For 16 crystals of space group Fm-3m, the effective electron mass, formation energy and volume per atom were calculated with PBEsol using VASP 6.6.1. The results are given in the table. The mean atomic mass in the table is determined by the composition alone and is not an output of the calculations.

| crystal | electron mass (mₑ) | mean atomic mass (u) | formation energy (eV/atom) | volume per atom (Å³) |
|---|---|---|---|---|
| MgZnTl2H6 | 0.243 | 50 | 0.1537 | 11.92 |
| Ag2SeBr6 | 0.236 | 86 | −0.0797 | 26.84 |
| BaCaLi2H6 | 0.410 | 20 | −0.5401 | 10.77 |
| LiTlCl3 | 0.228 | 64 | −0.9039 | 32.30 |
| Cs2CdHgCl6 | 0.182 | 79 | −1.3770 | 28.84 |
| Rb2InAgCl6 | 0.260 | 61 | −1.3947 | 27.35 |
| Mg2ZrSnO6 | 0.267 | 35 | −2.1151 | 13.08 |
| LaNbPb2O6 | 0.280 | 74 | −2.1808 | 15.73 |
| Rb2NiF6 | 3.237 | 38 | −2.2338 | 16.43 |
| Cs2TaNbO6 | 0.385 | 64 | −2.4625 | 13.77 |
| KNa2InF6 | 0.595 | 31 | −2.5076 | 18.22 |
| LaYGa2O6 | 0.520 | 46 | −2.6627 | 11.24 |
| Sr6ZrO8 | 0.655 | 50 | −3.0116 | 17.14 |
| La2ScGaO6 | 0.599 | 49 | −3.1211 | 12.26 |
| LaLuAl2O6 | 0.475 | 46 | −3.3187 | 10.27 |
| La2ScAlO6 | 0.569 | 45 | −3.4707 | 11.79 |

MgZnTl2H6 has the highest formation energy of all entries, 0.1537 eV/atom, while La2ScAlO6 has the lowest formation energy, −3.4707 eV/atom. The effective electron mass tends to decrease as the formation energy increases: crystals whose formation energy is higher mostly have a smaller effective electron mass.

One deviation concerns Rb2NiF6 and LaLuAl2O6: with −2.2338 eV/atom against −3.3187 eV/atom, Rb2NiF6 has the higher formation energy, yet its effective electron mass, 3.237 mₑ, is larger than the 0.475 mₑ of LaLuAl2O6. A mean formation energy of −2.7929 eV/atom is found for the 8 crystals that contain oxygen, and one of −1.1104 eV/atom for the rest.